### Films with (11-20) faces: work function and density of states near the Fermi level

The table lists the work function and density of states near the Fermi level of 8 films with (11-20) faces. All values were calculated with WC in GPAW 26.7.0. A relaxation with r2SCAN preceded these calculations.

```
crystal         crystal structure   film  work function (eV)  DOS within 0.2 eV of the Fermi level (states/eV per atom)
AgAu(11-20)               WC type  5.7 Å               4.626                                                      0.360
PtRu(11-20)               WC type  6.9 Å               5.109                                                      1.557
NiTeSe(11-20)                P3m1  9.3 Å               4.812                                                      0.543
TaN(11-20)                WC type  4.4 Å               4.207                                                      0.983
SrAlSi(11-20)               P-6m2  8.5 Å               3.689                                                      0.477
In2TeSe(11-20)               R-3m  4.2 Å               4.855                                                      0.496
GePb2C(11-20)                 R3m  6.1 Å               3.197                                                      0.326
GePb3C2(11-20)               P3m1  7.8 Å               4.109                                                      0.382
```

There is a positive tendency. Where the density of states near the Fermi level is higher, the work function is mostly larger too. Not every pair fits. For TaN(11-20) the density of states near the Fermi level is 0.983 states/eV per atom and the work function is 4.207 eV. For In2TeSe(11-20) they are 0.496 states/eV per atom and 4.855 eV. The work function of TaN(11-20) is smaller, although its density of states near the Fermi level is higher. Of all entries, PtRu(11-20) has the highest density of states near the Fermi level: 1.557 states/eV per atom. At the other end is GePb2C(11-20), with 0.326 states/eV per atom.